## Density, density of states near the Fermi level and lattice parameter a of crystals with the antifluorite structure

For 11 crystals with the antifluorite structure I computed the density, density of states near the Fermi level and lattice parameter a with r2SCAN. The calculations were carried out in GPAW 26.7.0, and the table summarizes the results. Unlike the other columns, the mean atomic mass is not a result of the calculations but is fixed by the formula.

```
crystal  density (g/cm³)  DOS within 0.2 eV of the Fermi level (states/eV per atom)  mean atomic mass (u)  a (Å)
Si2Sn               4.21                                                       0.54                  58.3  6.510
Hg2Pt              14.70                                                       0.31                 198.8  6.459
Ga2Hg               8.58                                                       0.34                 113.3  6.409
In2Cu               7.82                                                       0.32                  97.7  6.290
Ag2Pb               9.59                                                       0.39                 141.0  6.641
In2Ni               8.20                                                       0.43                  96.1  6.157
Ti2Ni               5.21                                                       1.58                  51.5  5.819
Cd2Pb               8.33                                                       0.29                 144.0  7.010
Al2Ni               4.16                                                       0.42                  37.6  5.644
Ga2Au               9.81                                                       0.29                 112.1  6.108
Ga2Cu               7.06                                                       0.29                  67.7  5.758
```

I find the largest lattice parameter a for Cd2Pb (7.010 Å) and the smallest lattice parameter a for Al2Ni (5.644 Å). Crystals with a higher mean atomic mass tend to have a larger lattice parameter a as well, although the trend is not strict.

The trend breaks down for Ga2Au relative to Si2Sn. Its mean atomic mass is higher, at 112.1 u against 58.3 u, but its lattice parameter a is smaller, at 6.108 Å against 6.510 Å. The 3 crystals that contain nickel have a mean lattice parameter a of 5.873 Å, compared with 6.398 Å for the remaining ones.